### Computed minimum optical phonon frequency and lattice parameter a for crystals with the Heusler structure

Using GPAW at the PBE level, we obtained the minimum optical phonon frequency and lattice parameter a of 9 crystals with the Heusler structure, as listed below.

```
crystal  min. optical phonon at Γ (cm⁻¹)  a (Å)
CdFeCo2                              175   5.96
LiZn2Ir                              157   6.04
LiAl2Ir                              201   6.05
Ti2RuRe                              173   6.20
Ni2AuSn                              128   6.21
Ta2RuRe                              150   6.38
Ta2OsMo                              159   6.40
AgAuHg2                               64   6.87
RbNaAu2                               29   7.86
```

There is a clear tendency for the minimum optical phonon frequency to be lower in crystals whose lattice parameter a is larger. One departure from this trend involves Ti2RuRe and LiZn2Ir: although the lattice parameter a of Ti2RuRe is larger (6.20 Å versus 6.04 Å), its minimum optical phonon frequency, 173 cm⁻¹, is higher than that of LiZn2Ir, 157 cm⁻¹. Of all entries, LiAl2Ir has the highest minimum optical phonon frequency (201 cm⁻¹) and RbNaAu2 the lowest (29 cm⁻¹). For the 3 entries that contain gold, the mean minimum optical phonon frequency is 74 cm⁻¹, against 169 cm⁻¹ for the others.